### Calculated Fermi velocity and density of crystals of space group I4/mmm

The Fermi velocity and density shown below were computed for 14 crystals of space group I4/mmm using r2SCAN+rVV10 in the unnamed code.

```
crystal  mean Fermi velocity (×10⁵ m/s)  density (g/cm³)
Si3Sn                             14.29              4.7
NbSi2                              7.34              5.7
TiAl2Ir                            3.26              8.5
InNi2Cu                            6.85              9.6
InNi3                              1.88              9.7
Ni3Sn                              4.18              9.8
Ag3Sn                              9.73              9.9
InAg3                             13.50             10.1
CuAg3                             13.09             10.3
CuPd3                              2.48             11.4
Pd3Sn                              8.59             11.5
PdBi2                              8.85             11.8
Hf2Cd                              3.52             12.2
InCuAu2                           14.05             14.2
```

At one end of the range stands InCuAu2, with a density of 14.2 g/cm³, and at the other Si3Sn, with 4.7 g/cm³. For these crystals, the density and the Fermi velocity appear to vary independently of one another. A similar density does not guarantee a similar Fermi velocity. For CuPd3 and Pd3Sn, the densities are 11.4 g/cm³ and 11.5 g/cm³, while the Fermi velocities are 2.48 ×10⁵ m/s and 8.59 ×10⁵ m/s.